Change in volume per atom and distance to the site's neighbours of point defects in crystals that contain phosphorus

I ran PET-OMat-S calculations in UPET 0.3.1 for 14 point defects in crystals that contain phosphorus. The table gives the resulting change in volume per atom and distance to the site's neighbours for each of them.

| crystal | crystal structure | defect | change in volume (%) | mean distance to neighbours (Å) |
|---|---|---|---|---|
| TlPF6 | R-3m | Cd-doped, −1% biaxial strain in the (0001) plane, cell of 32 atoms | −1.885 | 3.07 |
| MgGeP2 | I-42d | 25% Ag | −0.735 | 2.50 |
| AlGa2In3P6 | P3m1 | Si-doped, cell of 36 atoms | −0.420 | 2.34 |
| TaVP2 | C2 | 11.1% Fe | −0.339 | 2.45 |
| In2AsP | Cm | Cd-doped, cell of 24 atoms | −0.209 | 2.61 |
| Al2GaP3 | P3m1 | 25% Ge | −0.150 | 2.39 |
| GaTlAsP | Pmm2 | 12.5% Si | −0.080 | 2.37 |
| Al2Ga5As6P | R3m | Si-doped, cell of 42 atoms | −0.070 | 2.43 |
| Al2PN | R3m | 6.25% S | 0.027 | 2.33 |
| Al5GaP3N3 | Cm | C-doped, cell of 36 atoms | 0.346 | 1.98 |
| Ga3InP4 | R3m | S-doped, cell of 32 atoms | 0.357 | 2.51 |
| CdGeP2 | I-42d | 6.25% Si | 0.512 | 2.47 |
| GaP | zinc blende | Sc-doped, cell of 32 atoms | 1.717 | 2.53 |
| GaIn4P5 | R3m | 20% Si | 1.957 | 2.57 |

I find no clear connection between distance to the site's neighbours and change in volume per atom among these crystals. A mean distance to the site's neighbours of 2.29 Å holds for the 5 crystals that contain aluminium, and one of 2.56 Å for all others.